## Crystals that contain indium compared by volume per atom and estimated Vickers hardness

For 20 crystals that contain indium, the volume per atom and estimated Vickers hardness were calculated in SevenNet at the SevenNet-l3i5 level and are listed below.

| crystal | structure | volume per atom (Å³) | estimated Vickers hardness (GPa) |
|---|---|---|---|
| Al3InN4 | P-43m | 11.77 | 14.2 |
| AlGa3In2N6 | P31m | 12.85 | 11.5 |
| AlGa3In2N6 | P3m1 | 12.96 | 10.8 |
| AlIn3N4 | P-43m | 14.55 | 9.0 |
| Al4InP5 | R3m | 21.79 | 5.8 |
| Ga3In2P5 | C2 | 22.95 | 5.7 |
| Al2GaIn2P5 | R3m | 22.90 | 5.5 |
| Ga2InP3 | P6_3mc | 22.74 | 5.2 |
| Ga2InAs2P | P3m1 | 24.57 | 4.5 |
| In3AsP2 | P3m1 | 27.45 | 4.4 |
| Ga2InAs3 | P6_3mc | 25.81 | 4.0 |
| Ga2In3As5 | C2 | 27.23 | 3.8 |
| In3AsN2 | P3m1 | 19.69 | 3.8 |
| In6As4PN | Pmm2 | 26.26 | 3.7 |
| In4As3P | P-43m | 28.85 | 3.6 |
| Ga4In2Sb3As2P | Pm | 28.11 | 3.3 |
| InAs | wurtzite | 29.55 | 3.2 |
| In3SbAsP | Pmm2 | 30.66 | 3.2 |
| Ga2In2Sb3P | R3m | 30.53 | 2.8 |
| In3Sb2P | Pmm2 | 32.98 | 2.6 |

- Of all entries, Al3InN4 has the highest estimated Vickers hardness at 14.2 GPa, while In3Sb2P has the lowest at 2.6 GPa.
- By and large, estimated Vickers hardness decreases as volume per atom increases across these crystals.
- One exception: Ga3In2P5 has the larger volume per atom (22.95 Å³ against 19.69 Å³ for In3AsN2), yet its estimated Vickers hardness (5.7 GPa) is higher than that of In3AsN2 (3.8 GPa).
- The 6 crystals that contain aluminium have a mean estimated Vickers hardness of 9.5 GPa. The others average 3.8 GPa.